For 9 crystals with the rock-salt structure, the Debye temperature, mean nearest-neighbour distance and Young's modulus were calculated with optB86b-vdW in VASP. The values are collected in the following table. The mean atomic mass in the table is not a calculated result but follows directly from the chemical formula.

```
crystal  mean atomic mass (u)  elastic Debye temperature (K)  mean nearest-neighbour distance (Å)  Young's modulus (GPa)
HfN                        96                         503.84                                2.258                  412.8
ScN                        29                         901.57                                2.246                  390.9
YN                         51                         625.46                                2.439                  304.0
YP                         60                         436.71                                2.820                  151.3
YAs                        82                         353.49                                2.895                  132.5
YSb                       105                         267.30                                3.080                   93.2
PbS                       120                         231.16                                2.976                   82.6
YBi                       149                         212.33                                3.140                   81.9
SnBi                      164                         170.81                                3.158                   59.2
```

The table shows a tendency for the Young's modulus to be lower in crystals whose mean nearest-neighbour distance is larger. The trend does not hold for HfN and ScN. Although the mean nearest-neighbour distance of HfN is larger, at 2.258 Å compared with 2.246 Å, its Young's modulus is higher: 412.8 GPa against 390.9 GPa.